The table lists the formation energy and volume per atom of 18 crystals that contain dysprosium, as calculated with PBE in VASP. Values of mean atomic mass are taken from the formula and were not calculated.

```
crystal       structure  formation energy (eV/atom)  mean atomic mass (u)  volume per atom (Å³)
DyMnB4             Pbam                      -0.655                    43                  9.56
DyVB4              Pbam                      -0.713                    43                 10.02
DyNi9Au2       P6_3/mmc                      -0.134                    90                 13.21
Dy2MnIr5B2       P4/mbm                      -0.651                   136                 14.58
DyCoSi3           Pm-3m                      -0.383                    61                 15.39
Dy2Fe5Ge8         P-3m1                      -0.252                    79                 15.66
DyGa3Co           Pm-3m                      -0.488                    86                 16.82
DyHo3Mn4P4         Pmmn                      -0.799                    83                 17.23
DyNiAs         P6_3/mmc                      -1.061                    99                 18.23
DyMnZn3            Cmcm                      -0.078                    83                 18.44
DyBi2IO4         P4/mmm                      -1.897                    96                 19.04
DyCr6In2Sn4        Cmmm                       0.085                    91                 19.19
Dy2MnP2            Cmcm                      -1.106                    88                 19.78
Dy2MgNi2         P4/mbm                      -0.389                    93                 20.01
Dy3AlNiS7          P6_3                      -1.852                    66                 20.25
Dy11Co4Ge5Sn         Cm                      -0.645                   119                 22.92
DyHo4Mn2Sb       I4/mcm                      -0.225                   132                 25.11
Sr3Dy2Cd4Co      P4/mmm                      -0.120                   110                 28.74
```

The formation energy ranges from -1.897 eV/atom for DyBi2IO4 to 0.085 eV/atom for DyCr6In2Sn4. In these data, the mean atomic mass gives no clear indication of the formation energy.